Computed mean nearest-neighbour distance and density of states near the Fermi level, crystals that contain aluminium

The table below lists the mean nearest-neighbour distance and density of states near the Fermi level of 6 crystals that contain aluminium, which we calculate with PBEsol in GPAW 26.7.0.

| crystal | structure | mean nearest-neighbour distance (Å) | DOS within 0.2 eV of the Fermi level (states/eV per atom) |
|---|---|---|---|
| TaNbAl4Ni2 | Cm | 2.6482 | 0.8 |
| Al5CoW2 | P4/mmm | 2.6445 | 0.4 |
| AlSb | CsCl type | 3.0372 | 0.5 |
| Al5Ni | Amm2 | 2.6424 | 0.4 |
| Al2SnPbO6 | P4/mmm | 2.0026 | 0.2 |
| La2AlAs3 | P-6m2 | 2.9048 | 0.5 |

Of all crystals in the table, AlSb has the largest mean nearest-neighbour distance (3.0372 Å) and Al2SnPbO6 the smallest (2.0026 Å). In most cases, a higher density of states near the Fermi level goes together with a larger mean nearest-neighbour distance. The tendency does not hold for TaNbAl4Ni2 and AlSb. With 0.8 states/eV per atom against 0.5 states/eV per atom, TaNbAl4Ni2 has the higher density of states near the Fermi level, yet its mean nearest-neighbour distance (2.6482 Å) is smaller than that of AlSb (3.0372 Å).